The following table gives 6 crystals of space group P-6m2 together with their volume per atom and degree of spin polarisation near the Fermi level, as obtained from LDA calculations run in CP2K. The mean atomic mass was not obtained from the calculations but simply worked out from each formula.

| crystal | volume per atom (Å³) | degree of spin polarisation (%) | mean atomic mass (u) |
|---|---|---|---|
| VBiTe4 | 27.38 | 26.03 | 128.39 |
| Mn2BiAs | 17.93 | 4.44 | 98.44 |
| Mn2CoNiGe2 | 11.49 | 18.80 | 62.13 |
| Mn2AsN | 10.07 | 4.90 | 49.70 |
| GaCuO2 | 11.07 | 67.34 | 41.32 |
| MgCuO2 | 10.63 | 6.81 | 29.96 |

The volume per atom follows the mean atomic mass fairly well here. In most pairs of crystals, the one with the higher mean atomic mass also has the larger volume per atom. One exception is worth pointing out: Mn2AsN has a higher mean atomic mass than GaCuO2 (49.70 u against 41.32 u), but its volume per atom is smaller, 10.07 Å³ compared with 11.07 Å³. The volume per atom is largest for VBiTe4 (27.38 Å³) and smallest for Mn2AsN (10.07 Å³).